## Computed transverse speed of sound, Young's modulus, maximum zone-centre phonon frequency without LO shift and longitudinal speed of sound of crystals that contain tantalum

Let's start with the table. It holds the transverse speed of sound, Young's modulus, maximum zone-centre phonon frequency without LO shift and longitudinal speed of sound of 12 crystals that contain tantalum, all computed with PET-MAD-S 1.6 in UPET 0.3.1.

| crystal | transverse speed of sound (km/s) | Young's modulus (GPa) | max. phonon at Γ, no LO shift (cm⁻¹) | longitudinal speed of sound (km/s) |
|---|---|---|---|---|
| TaNbSiGe (Pmmm) | 2.56 | 165.16 | 345.24 | 5.06 |
| TaNb2 (cubic Laves) | 1.90 | 110.33 | 352.81 | 4.44 |
| TaSiC2 (R-3m) | 3.68 | 341.36 | 817.04 | 6.69 |
| Ti2TaNbSi4 (Pmm2) | 3.18 | 173.37 | 429.33 | 5.98 |
| Ti2Ta2CN3 (Pmm2) | 3.86 | 389.09 | 661.71 | 6.80 |
| Ta4VCN4 (Cm) | 4.10 | 531.73 | 744.70 | 6.62 |
| Ta3W4 (R3) | 2.14 | 217.87 | 165.46 | 4.09 |
| TiTaCN (Cm) | 3.98 | 397.95 | 657.57 | 6.79 |
| TaAlRu (Amm2) | 2.73 | 219.41 | 512.69 | 5.24 |
| Hf3TaSi3Ge (Pm) | 2.81 | 217.00 | 433.83 | 4.97 |
| TaVGe (P3m1) | 2.14 | 131.34 | 302.61 | 4.70 |
| Ta3NbC4 (Pm-3m) | 3.27 | 350.26 | 526.84 | 5.84 |

The transverse speed of sound spans from 1.90 km/s for TaNb2 up to 4.10 km/s for Ta4VCN4. If you sort by transverse speed of sound, the longitudinal speed of sound tends to climb along with it. It is a tendency, not a strict rule. Ta4VCN4 and Ti2Ta2CN3 go against the trend. Ta4VCN4 has the higher transverse speed of sound of the two (4.10 km/s versus 3.86 km/s), but its longitudinal speed of sound of 6.62 km/s is lower than the 6.80 km/s we get for Ti2Ta2CN3. The 5 crystals that contain carbon have a mean transverse speed of sound of 3.78 km/s. For the rest, the mean is 2.49 km/s.